The following table holds the minimum direct gap, volume per atom and effective hole mass of 8 crystals that contain tellurium. All values come from calculations with PBEsol in VASP.

```
crystal               minimum direct gap (eV)  volume per atom (Å³)  hole mass (mₑ)
CaZnHgTe3 (P3m1)                          0.4                  34.6            0.28
Cd5Te3Se2 (Cm)                            0.4                  31.7            0.13
Mg3HgTe2SeS (P3m1)                        0.5                  29.0            0.21
Zn3BeTe4 (R3m)                            1.6                  26.5            0.22
Be2HgTe2Se (Imm2)                         0.9                  24.0            0.22
YAgTeS (R3m)                              1.6                  23.6            0.23
Li2Te (antifluorite)                      3.1                  22.3            0.45
Pb2TeSeO6 (Pm)                            2.5                  16.2            1.12
```

The largest value of the volume per atom belongs to CaZnHgTe3 (34.6 Å³) and the smallest to Pb2TeSeO6 (16.2 Å³). The volume per atom and the minimum direct gap tend to run in opposite directions: where the volume per atom is larger, the minimum direct gap is usually smaller. A comparison of Zn3BeTe4 and Be2HgTe2Se runs against this tendency. Zn3BeTe4 has the larger volume per atom of the two (26.5 Å³ against 24.0 Å³), while its minimum direct gap (1.6 eV) is larger than that of Be2HgTe2Se (0.9 eV). The 3 crystals that contain mercury have a mean volume per atom of 29.2 Å³, and the others have one of 24.1 Å³.